I ran PBEsol calculations in the unnamed code for 6 crystals with the rock-salt structure that contain antimony, and the table collects the resulting lattice parameter a, density of states near the Fermi level and bulk modulus. The mean atomic mass is not a result of the calculations. I read it off the formula.

```
crystal  a (Å)  mean atomic mass (u)  DOS within 0.2 eV of the Fermi level (states/eV per atom)  bulk modulus (GPa)
GaSb     5.698                    96                                                       0.56                  65
InSb     6.036                   118                                                       0.62                  56
LaSb     6.453                   130                                                       0.15                  57
YSb      6.116                   105                                                       0.15                  66
SnSb     6.087                   120                                                       0.44                  59
ScSb     5.804                    83                                                       0.19                  72
```

The density of states near the Fermi level and the lattice parameter a largely move against each other: the higher the one, the smaller the other, as a rule. The rule does not hold for InSb compared with GaSb. Its density of states near the Fermi level is higher (0.62 states/eV per atom versus 0.56 states/eV per atom), but its lattice parameter a is larger (6.036 Å versus 5.698 Å).